This table covers 11 point defects in crystals that contain molybdenum. Its columns show the distance to the site's neighbours and maximum gap near the Fermi level. Each value is the result of a calculation with PBEsol, done in GPAW.

| crystal | crystal structure | defect | mean distance to neighbours (Å) | max. gap near the Fermi level (eV) |
|---|---|---|---|---|
| MoS2 | – | 7.14% P, sheet | 2.4004 | 1.578 |
| MoSeS | – | 25% Bi, sheet | 2.7069 | 0.271 |
| MoTeS | – | Br-doped, sheet, cell of 36 atoms | 2.5935 | 0.945 |
| MoAsBr | – | Cl-doped, sheet, cell of 36 atoms | 2.4135 | 0.727 |
| W3MoO12 | P4mm | 8.33% N | 1.7335 | 0.279 |
| WMoO6 | P4mm | Nb-doped, cell of 32 atoms | 1.9181 | 0.511 |
| WMoTe2S2 | – | 16.7% V, sheet | 2.4921 | 0.888 |
| MoTe2 | – | W-doped, sheet, cell of 36 atoms | 2.7066 | 1.191 |
| MoO3 | – | 4.17% P, sheet | 2.2165 | 0.633 |
| MoSe2 | – | P-doped, sheet, cell of 36 atoms | 2.4176 | 1.503 |
| HfFe2MoSb2 | R3m | Zr-doped, cell of 24 atoms | 2.8277 | 0.362 |

The maximum gap near the Fermi level and the distance to the site's neighbours vary here without a clear connection. The distance to the site's neighbours ranges from 1.7335 Å for W3MoO12 with 8.33% N up to 2.8277 Å for Zr-doped HfFe2MoSb2. The 3 crystals that contain oxygen have a mean distance to the site's neighbours of 1.9560 Å. The others average 2.5698 Å.